We list below the band gap, electron affinity and ionisation energy of 9 films that contain oxygen. None of these numbers is measured: all come from HSEsol calculations run in the unnamed code. Before these calculations, the structures were relaxed with a different method, r2SCAN.

| crystal | crystal structure | film | band gap (eV) | electron affinity (eV) | ionisation energy (eV) |
|---|---|---|---|---|---|
| MgZnO2(010) | C2/m | 4.5 Å | 1.6 | 3.7 | 5.263 |
| MgZn4O5(100) | C2/m | 13.0 Å | 1.1 | 4.5 | 5.583 |
| MgTiO3(0001) | R-3 | 4.6 Å | 5.0 | 1.0 | 5.993 |
| Mg3Zn2CdO6(10-10) | P31m | 5.0 Å | 3.6 | 3.3 | 6.897 |
| LiNbO3(001) | C2/c | 19.6 Å | 4.1 | 3.1 | 7.229 |
| TiZnO3(0001) | R-3 | 13.8 Å | 4.8 | 2.6 | 7.417 |
| TaVO5(010) | P2_1/m | 5.6 Å | 3.6 | 4.5 | 8.014 |
| ThSiO4(110) | I4_1/amd | 7.6 Å | 5.6 | 2.4 | 8.073 |
| NaIO4(001) | I4_1/a | 8.5 Å | 4.2 | 5.4 | 9.601 |

The electron affinity ranges from 1.0 eV for MgTiO3(0001) up to 5.4 eV for NaIO4(001). As a rule of thumb, a larger band gap goes with a smaller electron affinity in this table, with some exceptions. One exception: NaIO4(001) has a larger band gap than MgZnO2(010) (4.2 eV against 1.6 eV), while its electron affinity is larger (5.4 eV against 3.7 eV).